Values of net spin moment per atom, density of states near the Fermi level and degree of spin polarisation near the Fermi level were calculated for 9 crystals of space group Fm-3m using PBE in Quantum ESPRESSO and are tabulated here. The crystal structures were relaxed with PBEsol before these calculations. Mean atomic masses are taken from the chemical formulas, not from the calculations.

```
crystal    net moment per atom (μB)  DOS within 0.2 eV of the Fermi level (states/eV per atom)  degree of spin polarisation (%)  mean atomic mass (u)
Cs2NaCoF6                     0.400                                                      0.757                              100                    46
Cs2InCoF6                     0.222                                                      0.869                               92                    55
Ba2TaRuO6                     0.095                                                      0.350                               80                    65
Cs2CoAgF6                     0.364                                                      0.938                               73                    55
Cs2CoCuF6                     0.275                                                      1.109                               51                    50
BaLaFe2O6                     0.668                                                      0.326                               43                    48
MnFeNi6                       1.224                                                      0.730                               36                    58
Ti3Ga                         0.403                                                      1.129                                9                    53
MnFePt6                       1.081                                                      0.840                                1                   160
```

Crystals with a larger net spin moment per atom tend to have a lower degree of spin polarisation near the Fermi level, though not without exception. The tendency does not hold for Cs2NaCoF6 and Ba2TaRuO6. Although Cs2NaCoF6 has a larger net spin moment per atom (0.400 μB against 0.095 μB), its degree of spin polarisation near the Fermi level is higher (100 % against 80 %). Across the table, MnFeNi6 is at the top end of the net spin moment per atom range with 1.224 μB, and Ba2TaRuO6 is at the bottom end with 0.095 μB.